Minimum direct gaps across crystals of space group P-4m2 that contain oxygen

The minimum direct gaps below are computed values. We got them with PBEsol in FLEUR MaX-R8.1, for 13 crystals of space group P-4m2 that contain oxygen. Don't count the mean atomic mass as a result. It comes from the formula alone.

| crystal | minimum direct gap (eV) | mean atomic mass (u) |
|---|---|---|
| ScTaO4 | 2.95 | 48.3 |
| ScNbO4 | 2.19 | 33.6 |
| Zr3TiO8 | 2.34 | 37.5 |
| YTaO4 | 2.85 | 55.6 |
| TiGeO4 | 2.05 | 30.7 |
| ZrTiO4 | 2.43 | 33.8 |
| LaTaO4 | 2.52 | 64.0 |
| NbAlO4 | 2.25 | 30.6 |
| HfGeO4 | 1.16 | 52.5 |
| Zr3HfO8 | 4.09 | 48.3 |
| Zr2HfGeO8 | 1.11 | 46.8 |
| LaNbO4 | 2.04 | 49.3 |
| Zr3GeO8 | 1.09 | 39.5 |

Compare the mean atomic mass with the minimum direct gap. There's no clear pattern in this table. Look at ScTaO4 2.95 eV, YTaO4 2.85 eV, LaTaO4 2.52 eV. One element walking down its group. The minimum direct gap keeps going down. The minimum direct gap runs from 1.09 eV for Zr3GeO8 up to 4.09 eV for Zr3HfO8.